## Table of density of states near the Fermi level, mean nearest-neighbour distance and formation energy for crystals of two elements

For 9 crystals of two elements, the table gives the density of states near the Fermi level, mean nearest-neighbour distance and formation energy as calculated with BLYP using SIESTA. Mean atomic masses come from the chemical formulas, not from the calculations.

| crystal | DOS within 0.2 eV of the Fermi level (states/eV per atom) | mean nearest-neighbour distance (Å) | mean atomic mass (u) | formation energy (eV/atom) |
|---|---|---|---|---|
| TaC (WC type) | 0.85 | 2.30 | 96 | -0.33 |
| NiSi (P2_13) | 0.36 | 2.43 | 43 | -0.13 |
| V3Ga (Pm-3n) | 1.96 | 2.49 | 56 | -0.10 |
| MoP (WC type) | 0.45 | 2.51 | 63 | -0.51 |
| Ta2Rh (I4/mcm) | 0.82 | 2.71 | 155 | -0.31 |
| TaIr3 (Cu3Au type) | 0.41 | 2.81 | 189 | -0.69 |
| Hf2Rh (I4/mcm) | 1.29 | 2.81 | 153 | -0.61 |
| Ti3Au (Cu3Au type) | 1.79 | 2.92 | 85 | -0.22 |
| LiMg (CsCl type) | 0.41 | 2.98 | 16 | -0.09 |

The highest formation energy is found for LiMg and the lowest for TaIr3, with -0.09 eV/atom and -0.69 eV/atom. A higher formation energy mostly goes with a lower mean atomic mass. One exception is Ta2Rh. It has a higher formation energy than MoP, -0.31 eV/atom against -0.51 eV/atom, but a higher mean atomic mass, 155 u against 63 u.